## Crystals of four elements, band gaps

For 11 crystals of four elements, the table gives the band gaps as calculated with PBE in VASP. Before these calculations, the structures were relaxed with PBEsol. Mean atomic masses are obtained from the formulas, independently of any calculation.

```
crystal     structure  band gap (eV)  mean atomic mass (u)
NiCu4Ag2Pt     P4/mmm            0.0                 90.46
Si3GeSnC3          Cm            0.0                 38.95
CoCu2SnSe4      I-42m            0.0                 77.58
La2HfCuS6       Fm-3m            0.0                 71.22
Sr2TiRuO6      P4/mmm            0.0                 42.02
ScCuW2O8         C2/c            0.8                 50.35
Sc2GaIn2N5        R3m            1.0                 45.93
BaSrTi2O6        Amm2            2.0                 41.67
KNaPdH4         I-4m2            2.3                 24.65
Li2ScInO4       I-4m2            3.1                 29.71
BaGa2Si2O8        P-3            4.3                 35.46
```

For Sr2TiRuO6, the mean atomic mass is 42.02 u and the band gap is 0.0 eV. For BaSrTi2O6, these are 41.67 u and 2.0 eV. The mean atomic mass is nearly the same, the band gap clearly is not. The band gap tends to fall as the mean atomic mass rises. Compare ScCuW2O8 with Si3GeSnC3: the mean atomic mass is 50.35 u and 38.95 u, so ScCuW2O8 has the higher mean atomic mass. The band gap of ScCuW2O8 (0.8 eV) is nevertheless larger than that of Si3GeSnC3 (0.0 eV). Likewise, BaGa2Si2O8 has a higher mean atomic mass than KNaPdH4 (35.46 u vs. 24.65 u) and nevertheless a larger band gap (4.3 eV vs. 2.3 eV). Of the crystals in the table, 4 contain copper. Their mean band gap is 0.2 eV, against 1.8 eV for the remaining ones.